### Calculated elastic constant C12 and elastic constant C11 for crystals that contain phosphorus

We ran rev-vdW-DF2 calculations in CP2K for 11 crystals that contain phosphorus. The table gives the resulting elastic constant C12 and elastic constant C11 for each of them. Keep in mind that calculations like these don't show whether all of these crystals can actually be made. Some of them exist only on paper.

```
crystal           C12 (GPa)  C11 (GPa)
K2Pb2SbP (P3m1)       13.97       41.6
SrP2C (R-3m)          24.69       32.4
In3AsP2 (I-4m2)       26.19       98.4
YP (rock salt)        27.11      214.9
K2CuPCl6 (Fm-3m)      28.57       58.0
Al3AsP2 (I-4m2)       29.60      146.6
Ag2PbPI (P3m1)        30.07       63.6
In2BP3 (I-4m2)        34.40      130.3
Al5As3P2 (R3m)        44.66      139.2
BP (wurtzite)         56.65      403.3
NbP (I4_1md)         150.30      330.9
```

- Of all crystals here, SrP2C comes out with the lowest elastic constant C11, 32.4 GPa. At the other end is BP, with 403.3 GPa.
- In most cases, the crystal with the higher elastic constant C12 also has the higher elastic constant C11.
- An exception: Ag2PbPI has an elastic constant C12 of 30.07 GPa and YP one of 27.11 GPa, so the elastic constant C12 of Ag2PbPI is higher. Even so, the elastic constant C11 of Ag2PbPI (63.6 GPa) is lower than that of YP (214.9 GPa).